### Results for films with (11-20) faces: electron affinity, ionisation energy and minimum direct gap

Below are electron affinity, ionisation energy and minimum direct gap of 11 films with (11-20) faces, all computed with PBE+D3(BJ) using VASP. Structures were relaxed beforehand with PBEsol.

\begin{tabular}{lrrrrr}
\hline
crystal & crystal structure & film & electron affinity (eV) & ionisation energy (eV) & minimum direct gap (eV) \\
\hline
Al3AsP2(11-20) & P3m1 & 5.9 Å & 5.14 & 5.48 & 0.43 \\
GaInSbAs(11-20) & R3m & 6.5 Å & 4.51 & 4.72 & 0.50 \\
Li2SnN2(11-20) & P-3m1 & 4.9 Å & 3.73 & 4.25 & 0.54 \\
Si3SnC4(11-20) & P3m1 & 8.0 Å & 4.46 & 5.02 & 0.59 \\
AlGaInAs3(11-20) & P3m1 & 6.2 Å & 4.74 & 5.08 & 0.61 \\
Ga2PN(11-20) & R3m & 7.0 Å & 4.24 & 5.28 & 1.09 \\
CuCl(11-20) & wurtzite & 9.3 Å & 3.83 & 5.17 & 1.34 \\
Na3LiS4(11-20) & P-6m2 & 8.6 Å & 2.79 & 4.14 & 1.35 \\
CdTe(11-20) & wurtzite & 9.2 Å & 3.65 & 5.37 & 1.73 \\
ZnCd2Te3(11-20) & P3m1 & 4.5 Å & 3.22 & 5.34 & 2.12 \\
Zn2SeS(11-20) & R3m & 5.8 Å & 3.60 & 5.78 & 2.24 \\
\hline
\end{tabular}

Where the electron affinity is larger, the minimum direct gap is usually smaller. One case against the tendency is AlGaInAs3(11-20) versus Li2SnN2(11-20): electron affinity 4.74 eV against 3.73 eV, but minimum direct gap 0.61 eV against 0.54 eV, so the minimum direct gap of AlGaInAs3(11-20) is larger. For the 3 entries that contain arsenic, the mean minimum direct gap comes to 0.51 eV, compared with 1.38 eV for the rest.